For 14 crystals of space group Imm2 that contain phosphorus, the shear modulus and minimum direct gap were calculated with PBEsol, using VASP, and the results are collected in the table.

| crystal | shear modulus (GPa) | minimum direct gap (eV) |
|---|---|---|
| Al4GaP5 | 47.0 | 1.49 |
| Al2Ga3As2P3 | 46.4 | 1.36 |
| Al3Ga2As3P2 | 43.6 | 1.28 |
| Ga2InP3 | 44.6 | 1.22 |
| AlGaIn3P5 | 37.6 | 1.08 |
| Al5SbAs2P2 | 38.5 | 0.95 |
| Al2GaSbP2 | 39.5 | 0.67 |
| GaB2P3 | 104.3 | 0.64 |
| AlB2P3 | 92.8 | 0.58 |
| Al2GaSb2P | 33.8 | 0.49 |
| Ga5SbAs2P2 | 42.9 | 0.43 |
| B5SbAs2P2 | 125.8 | 0.31 |
| Ga2In3As2P3 | 35.1 | 0.29 |
| Ga3SbAsP | 40.2 | 0.25 |

The highest shear modulus in this set belongs to B5SbAs2P2 (125.8 GPa) and the lowest to Al2GaSb2P (33.8 GPa). Sorting by shear modulus does not put the minimum direct gap values into any recognisable order. A mean shear modulus of 107.6 GPa is found for the 3 crystals that contain boron, compared with 40.8 GPa for all others. Along B5SbAs2P2 125.8 GPa, Al5SbAs2P2 38.5 GPa, Ga5SbAs2P2 42.9 GPa the shear modulus does not move in one direction throughout, although only one element changes down the group. Al3Ga2As3P2 and Ga5SbAs2P2 sit almost level in shear modulus (43.6 GPa and 42.9 GPa), while their minimum direct gap values, 1.28 eV and 0.43 eV, are well apart.